Debye temperature, Young's modulus and volume per atom in crystals that contain caesium

The Debye temperature, Young's modulus and volume per atom of 13 crystals that contain caesium were calculated with PBEsol in VASP and are tabulated below.

```
crystal                     elastic Debye temperature (K)  Young's modulus (GPa)  volume per atom (Å³)
CsKMg2F6 (Fm-3m)                                      456                 110.25                  13.7
CsMnH3 (cubic perovskite)                             353                  73.02                  13.9
Cs2MgS2O6 (R-3m)                                      301                  53.44                  16.6
Cs2KLa3S6 (C2/m)                                      243                  55.10                  30.7
CsLiF2 (P4/mmm)                                       240                  36.44                  20.9
CsRb3Pd2C4 (Cm)                                       208                  37.24                  26.5
CsGeBr3 (R3m)                                         165                  28.25                  33.0
Cs2S3 (Cmc2_1)                                        139                  16.81                  33.1
Cs2TeBrCl5 (I4mm)                                     135                  15.83                  32.3
CsPbBr3 (cubic perovskite)                            131                  23.00                  40.5
Cs2TeICl5 (I4mm)                                      128                  14.95                  34.1
CsPbI3 (cubic perovskite)                             112                  19.50                  49.1
CsRbZrI6 (F-43m)                                      106                  14.83                  42.1
```

A larger volume per atom tends to go with a lower Debye temperature. The tendency does not hold for Cs2KLa3S6 and CsLiF2: the volume per atom of Cs2KLa3S6 is larger (30.7 Å³ against 20.9 Å³), while its Debye temperature is higher (243 K against 240 K).